**Computed density, lattice parameter a and formation energy of crystals of space group Pnma that contain boron**

The table below lists the density, lattice parameter a and formation energy of 6 crystals of space group Pnma that contain boron. All values were calculated with SevenNet-l3i5 in SevenNet.

\begin{tabular}{lrrr}
\hline
crystal & density (g/cm³) & a (Å) & formation energy (eV/atom) \\
\hline
LaBO3 & 5.200 & 5.9324 & -3.11 \\
TiB & 4.574 & 6.1016 & -0.87 \\
FeB & 6.922 & 5.4154 & -0.43 \\
CoReB & 14.108 & 5.5732 & -0.30 \\
MnB & 6.388 & 4.6236 & -0.30 \\
Co3B & 8.289 & 5.1560 & -0.23 \\
\hline
\end{tabular}

I found that a larger lattice parameter a usually went together with a lower formation energy. An exception to this was TiB: its lattice parameter a (6.1016 Å) was larger than that of LaBO3 (5.9324 Å), but its formation energy (-0.87 eV/atom) was higher than that of LaBO3 (-3.11 eV/atom).